# Density and mean nearest-neighbour distance across crystals that contain indium

This brief covers 18 crystals that contain indium. Their density and mean nearest-neighbour distance, as listed in the table, were calculated with PBE in the unnamed code. Unlike the other columns, the mean atomic mass is determined by the formula alone.

```
crystal             density (g/cm³)  mean atomic mass (u)  mean nearest-neighbour distance (Å)
Sc3InO6 (R-3)                   4.7                  34.6                                2.082
Li5In3O4 (P2)                   3.8                  36.9                                1.895
YGa9In2N12 (P1)                 6.0                  46.4                                1.986
ScAlIn4N6 (Cm)                  5.8                  51.3                                2.075
GaInN2 (R-3m)                   7.8                  53.1                                2.207
TaInGe2O6 (P4/mmm)              6.6                  53.7                                2.133
AlIn5P3N3 (P31m)                5.1                  61.3                                2.225
LiInTl2F6 (Fm-3m)               6.8                  64.5                                2.306
GaIn3P4 (Cm)                    4.5                  67.3                                2.485
Al5Ga4In3As12 (P1)              4.6                  69.1                                2.499
Al3Ga2InTe4S4 (Pm)              4.4                  69.6                                2.513
Al2In3As5 (R3m)                 4.8                  77.3                                2.553
Al3GaIn4Se12 (R3)               5.4                  77.9                                2.589
InB3Sb4 (R3m)                   5.9                  79.3                                2.373
In4TeS3 (Pm)                    4.9                  85.4                                2.595
KIn2AgSe4 (I-4)                 4.5                  86.6                                2.708
In5Sb3 (I4/mmm)                 7.0                 117.4                                3.334
In2Pt (I4/mcm)                 11.1                 141.6                                2.857
```

Within this set, the density shows no consistent dependence on the mean atomic mass.

The calculations say nothing about whether each of these crystals can be produced. A number of them exist on paper only.